The following table presents calculated values of the maximum shift of a host atom, defect formation energy and outward shift of the neighbours for 9 point defects in crystals that contain aluminium. The calculations were performed in VASP 6.6.1 with r2SCAN.

| crystal | crystal structure | defect | max. shift of a host atom (Å) | defect formation energy (eV) | mean outward shift of neighbours (Å) |
|---|---|---|---|---|---|
| GaAl3N4 | P3m1 | Al vacancy (site 3 of 3), cell of 31 atoms | 0.3 | 9.2 | 0.221 |
| TiNbAl2Ru4 | P4/mmm | Al vacancy (site 1 of 2), cell of 31 atoms | 0.0 | 5.5 | 0.001 |
| Al4Sb2AsP | R3m | Sb-on-Al antisite (next to 1 As and 3 P), cell of 32 atoms | 0.3 | 2.3 | 0.199 |
| AlInSbN | P3m1 | Sb-on-In antisite (3-fold site), cell of 32 atoms | 0.1 | 1.7 | 0.077 |
| Al6Cu2Ru | P-3m1 | Ru vacancy, cell of 35 atoms | 0.1 | 1.5 | 0.014 |
| Al4Cu | I4/mmm | Al-on-Cu antisite, cell of 25 atoms | 0.1 | 0.4 | 0.039 |
| Al2GaSb3 | P3m1 | Ga-on-Al antisite (site 2 of 2), cell of 24 atoms | 0.0 | 0.1 | -0.009 |
| YScAlN3 | Cm | Sc-on-Y antisite (site 2 of 2), cell of 24 atoms | 0.1 | -0.8 | -0.063 |
| ScAl2N3 | Immm | Sc-on-Al antisite, cell of 30 atoms | 0.1 | -1.0 | 0.082 |

Among these crystals, the outward shift of the neighbours is largest for the Al vacancy in GaAl3N4 (0.221 Å) and smallest for the Sc-on-Y antisite in YScAlN3 (-0.063 Å). As a general tendency, rather than a rule, the crystals with a larger outward shift of the neighbours are also those with a larger maximum shift of a host atom. The Al vacancy in TiNbAl2Ru4 departs from this tendency: its outward shift of the neighbours is larger than that of the Sc-on-Y antisite in YScAlN3 (0.001 Å against -0.063 Å), yet its maximum shift of a host atom is smaller (0.0 Å against 0.1 Å).

Only neutral defects are treated, with energies defined relative to the pure elements as the source and sink of atoms.